The following 11 crystals that contain cadmium are shown with minimum direct gap, effective electron mass and effective hole mass. The calculations used PBE and were run in CP2K 2026.2. The crystal structures used here were relaxed beforehand with LDA. The mean atomic mass comes from the chemical formula, not from the calculations.

| crystal | structure | mean atomic mass (u) | minimum direct gap (eV) | electron mass (mₑ) | hole mass (mₑ) |
|---|---|---|---|---|---|
| Zn5CdTe6 | C222 | 100.41 | 0.6 | 0.065 | 0.249 |
| Mg2CdHg2Te5 | I-4m2 | 120.02 | 0.7 | 0.070 | 0.178 |
| Cd8Se7S | Pm | 92.76 | 0.8 | 0.076 | 0.208 |
| Zn4CdTe5 | I-4m2 | 101.19 | 1.3 | 0.089 | 0.193 |
| Zn3Cd2Se2S3 | R3m | 67.51 | 1.2 | 0.130 | 0.329 |
| Mg2CdHg2S5 | I-4m2 | 72.25 | 1.0 | 0.139 | 0.364 |
| In2Cd3GeO8 | Cm | 54.82 | 0.6 | 0.153 | 3.709 |
| MgZn3CdS5 | R3m | 49.32 | 1.8 | 0.182 | 0.546 |
| CdHg5Te6 | C2 | 156.75 | 0.5 | 0.276 | 0.871 |
| MgCdSn2O4 | P4mm | 54.77 | 1.3 | 0.456 | 1.430 |
| MgCdGe2O4 | P4mm | 43.25 | 1.1 | 0.795 | 0.977 |

A larger effective electron mass goes with a larger effective hole mass in most cases here. One exception is Zn4CdTe5 against Zn5CdTe6. Zn4CdTe5 has the larger effective electron mass (0.089 mₑ against 0.065 mₑ), but its effective hole mass is smaller: 0.193 mₑ against 0.249 mₑ. In2Cd3GeO8 has the largest effective hole mass in the table, 3.709 mₑ. Mg2CdHg2Te5 has the smallest effective hole mass, 0.178 mₑ. Such calculations leave open whether the crystals can be made. Some of them have not gone beyond paper.